Using MACE and MACE-MPA-0+D3(BJ), the mean nearest-neighbour distance and density were calculated for 11 crystals of three elements. The results are tabulated below. The mean atomic mass given in the table is derived from the composition alone.

| crystal | structure | mean nearest-neighbour distance (Å) | density (g/cm³) | mean atomic mass (u) |
|---|---|---|---|---|
| BiSbTe3 | P2_1/m | 3.040 | 7.221 | 143 |
| ZrTiI8 | C2 | 2.720 | 4.980 | 115 |
| Ge4SeS7 | P3m1 | 2.426 | 4.068 | 49 |
| Al2AsP | P3m1 | 2.393 | 3.102 | 40 |
| Al2TeC | R3m | 2.134 | 4.420 | 48 |
| MgHfO3 | Cmcm | 2.061 | 7.085 | 50 |
| Hf3SnO8 | I-42m | 2.044 | 9.636 | 65 |
| Ag3AsO3 | R3c | 2.003 | 7.623 | 64 |
| ZrTiO4 | Cmmm | 1.995 | 4.767 | 34 |
| MgZn2O3 | Imm2 | 1.976 | 4.669 | 34 |
| Si2SnO6 | C2 | 1.666 | 3.549 | 30 |

The largest mean nearest-neighbour distance in the table belongs to BiSbTe3 (3.040 Å), and the smallest to Si2SnO6 (1.666 Å). The mean atomic masses and mean nearest-neighbour distances broadly follow each other: where the mean atomic mass is higher, the mean nearest-neighbour distance is mostly larger too. One departure concerns Ag3AsO3 and Al2AsP. The mean atomic mass is 64 u for Ag3AsO3 and 40 u for Al2AsP, while the mean nearest-neighbour distance is 2.003 Å and 2.393 Å respectively, so the mean nearest-neighbour distance of Ag3AsO3 is smaller despite the higher mean atomic mass. A further exception is Hf3SnO8 compared with Ge4SeS7: the mean atomic mass of Hf3SnO8 is higher (65 u against 49 u), yet its mean nearest-neighbour distance is smaller (2.044 Å against 2.426 Å).